### Density and minimum optical phonon frequency, computed for crystals of space group P2_1/m

Here are 19 crystals of space group P2_1/m, and for each one we've got the density and minimum optical phonon frequency, computed with PBE using VASP.

| crystal | density (g/cm³) | min. optical phonon at Γ (cm⁻¹) |
|---|---|---|
| TiNi | 6.410 | 149.2 |
| WMoSi4 | 7.960 | 148.1 |
| CaMgH4 | 1.765 | 106.2 |
| ScGaInN3 | 6.549 | 101.0 |
| ZnAl2Ni | 5.150 | 82.7 |
| LaLuO3 | 8.230 | 78.2 |
| Si3Ge | 3.082 | 71.7 |
| HfSiO4 | 6.829 | 68.3 |
| ZrHfS4 | 5.404 | 58.3 |
| BaCNClO | 3.571 | 55.8 |
| BaCSNCl | 3.159 | 55.4 |
| LaBO3 | 5.009 | 49.9 |
| ZrHfO4 | 8.112 | 43.9 |
| ZrHfSe4 | 6.873 | 42.3 |
| LaLuSe3 | 6.066 | 38.6 |
| HfGeO4 | 7.430 | 36.2 |
| LaAsO3 | 5.995 | 21.6 |
| LaSbO3 | 6.208 | -98.2 |
| BSbO3 | 4.074 | -98.5 |

Of all the crystals listed, TiNi comes out with the highest minimum optical phonon frequency, 149.2 cm⁻¹, while BSbO3 has the lowest, -98.5 cm⁻¹. There's no obvious trend connecting minimum optical phonon frequency with density in these data. If you split off the 9 crystals that contain oxygen, their average minimum optical phonon frequency is 17.5 cm⁻¹, compared with 85.3 cm⁻¹ for the others. Any phonon frequency listed below zero is really an imaginary frequency. When that shows up, we read it as the structure not being stable in this form.